# Results for crystals that contain barium: volume per atom and formation energy

Calculations with SevenNet-l3i5 in SevenNet yield the volume per atom and formation energy of the 9 crystals that contain barium in the table. The mean atomic mass comes from the formula, not from the calculations.

| crystal | structure | volume per atom (Å³) | mean atomic mass (u) | formation energy (eV/atom) |
|---|---|---|---|---|
| BaSrHfSnO6 | P4_2/m | 14.3 | 61.8 | -2.80 |
| BaSrZrHfO6 | P4/nmm | 14.8 | 59.1 | -3.29 |
| Ba2NbInO6 | P4/mmm | 15.0 | 57.8 | -2.50 |
| BaZrPb2O7 | Imma | 15.1 | 68.6 | -1.81 |
| BaCa2F6 | P-3m1 | 16.1 | 36.8 | -3.91 |
| BaAu2PbO4 | C2/m | 20.1 | 100.3 | -1.08 |
| BaSrGe2S6 | P-6m2 | 23.5 | 56.3 | -0.91 |
| Ba2Si3Ge | Imm2 | 26.6 | 71.9 | -0.40 |
| Ba2Sc2As2C | P-6m2 | 26.9 | 75.2 | -0.49 |

A higher formation energy mostly goes with a larger volume per atom. An exception is BaSrHfSnO6: its formation energy is higher than that of BaCa2F6 (-2.80 eV/atom against -3.91 eV/atom), yet its volume per atom is smaller (14.3 Å³ against 16.1 Å³).